Point defects in crystals that contain selenium, with calculated defect formation energy and gap between filled and empty levels

The table lists defect formation energy and gap between filled and empty levels for 8 point defects in crystals that contain selenium. All values were calculated with PBEsol in Quantum ESPRESSO 7.5.

| crystal | crystal structure | defect | defect formation energy (eV) | gap between filled and empty levels (eV) |
|---|---|---|---|---|
| Sb2TeSeS | – | Te vacancy (3-fold site), sheet, cell of 19 atoms | 1.09 | 0.40 |
| HgSe | P3_121 | Se-on-Hg antisite, cell of 24 atoms | 0.84 | 0.31 |
| BiSbTe2Se | Cm | Te vacancy (site 4 of 4), cell of 29 atoms | 1.64 | 0.20 |
| Sn2TeSe | R-3m | Sn vacancy, cell of 27 atoms | 1.00 | 0.00 |
| Ge3Sn2Te2Se3 | Cm | Te-on-Sn antisite (6-fold site), cell of 30 atoms | 1.62 | 0.00 |
| Se | P3_121 | Se vacancy, cell of 26 atoms | 1.23 | 0.00 |
| Cd4SeS3 | P3m1 | H interstitial, cell of 33 atoms | 1.56 | 0.00 |
| Sn3TeSe2 | P-3m1 | Sn vacancy (next to 3 Se and 3 Te), cell of 23 atoms | 0.94 | 0.00 |

In this table, gap between filled and empty levels and defect formation energy show no clear relation. The defect formation energy of the Te vacancy in BiSbTe2Se is 1.64 eV, the highest here. The defect formation energy of the Se-on-Hg antisite in HgSe is 0.84 eV, the lowest here.

The defects are neutral. Their energies are for atoms exchanged with the pure elements.